The table below lists the net spin moment per atom, Fermi velocity and density of states near the Fermi level of 11 crystals of the CsCl type, calculated with PBEsol in FLEUR. Structural relaxation was carried out separately, with LDA, before the present calculations.

```
crystal,net moment per atom (μB),mean Fermi velocity (×10⁵ m/s),DOS within 0.2 eV of the Fermi level (states/eV per atom)
FeCo,2.2,3.7,0.8
GdZn,3.8,3.6,0.9
MnFe,1.5,3.2,1.1
FePt,1.7,3.2,1.4
GdSc,3.6,3.3,1.4
FePd,1.7,2.9,1.4
FeNi,1.7,2.6,1.5
TmZn,0.6,0.8,3.8
TmCd,0.6,0.9,4.1
TmHg,0.6,0.9,4.2
ErCd,1.2,0.5,8.3
```

There is a general tendency for the net spin moment per atom to be larger in crystals whose Fermi velocity is higher. MnFe and FeNi run against this tendency. MnFe has the higher Fermi velocity of the two (3.2 ×10⁵ m/s against 2.6 ×10⁵ m/s), yet its net spin moment per atom is smaller (1.5 μB against 1.7 μB). The comparison of TmCd with ErCd gives one more exception. TmCd has the higher Fermi velocity (0.9 ×10⁵ m/s, against 0.5 ×10⁵ m/s for ErCd), while its net spin moment per atom of 0.6 μB is nonetheless smaller than the 1.2 μB found for ErCd.